This table covers 8 crystals of two elements. Their density and mean nearest-neighbour distance were calculated with PET-OMat-S using UPET. Being fixed by the formula, the mean atomic mass is listed for reference and was not calculated.

| crystal | structure | mean atomic mass (u) | density (g/cm³) | mean nearest-neighbour distance (Å) |
|---|---|---|---|---|
| Mg2Ni | antifluorite | 36 | 3.12 | 2.65 |
| ScCu2 | I4/mmm | 57 | 6.29 | 2.68 |
| HoAs | rock salt | 120 | 8.18 | 2.90 |
| NbFe2 | cubic Laves | 68 | 8.57 | 2.55 |
| Ga3Au | Pm-3n | 102 | 8.99 | 2.74 |
| NiCu | P4/nmm | 61 | 9.05 | 2.48 |
| LuCd | CsCl type | 144 | 9.64 | 3.18 |
| Ta3Fe | Fm-3m | 150 | 15.38 | 2.76 |

In most cases, a crystal whose mean nearest-neighbour distance is larger also has a higher mean atomic mass. Compared with NiCu, Mg2Ni has a larger mean nearest-neighbour distance, 2.65 Å against 2.48 Å. Even so, its mean atomic mass of 36 u is lower than that of NiCu, 61 u.

The mean nearest-neighbour distance ranges from 2.48 Å for NiCu to 3.18 Å for LuCd. Close in mean nearest-neighbour distance at 2.74 Å and 2.76 Å, Ga3Au and Ta3Fe stand well apart in mean atomic mass, at 102 u and 150 u.